### A table of density of states near the Fermi level and Fermi velocity for crystals that contain antimony

For 7 crystals that contain antimony, density of states near the Fermi level and Fermi velocity were computed with the unnamed plane-wave code at the r2SCAN level and are collected below. The structures used here come from relaxations with PBE. No calculation enters the mean atomic mass, which is fixed by the formula.

```
crystal           mean atomic mass (u)  DOS within 0.2 eV of the Fermi level (states/eV per atom)  mean Fermi velocity (×10⁵ m/s)
CoNiSb2 (P4mm)                    90.3                                                        0.8                           3.177
PtSb2 (P-3m1)                    146.2                                                        0.6                           9.057
AuSbO2 (R-3m)                     87.7                                                        0.5                           3.714
CdRuSbP (R3m)                     91.6                                                        0.5                           6.830
In2SbP (R-3m)                     95.6                                                        0.5                           7.990
CrSb (NiAs type)                  86.9                                                        0.4                           4.792
ZnGeSb2 (R3m)                     95.4                                                        0.2                           5.003
```

The highest density of states near the Fermi level in the table belongs to CoNiSb2 (0.8 states/eV per atom), the lowest to ZnGeSb2 (0.2 states/eV per atom). No clear relation between density of states near the Fermi level and mean atomic mass is apparent in this table.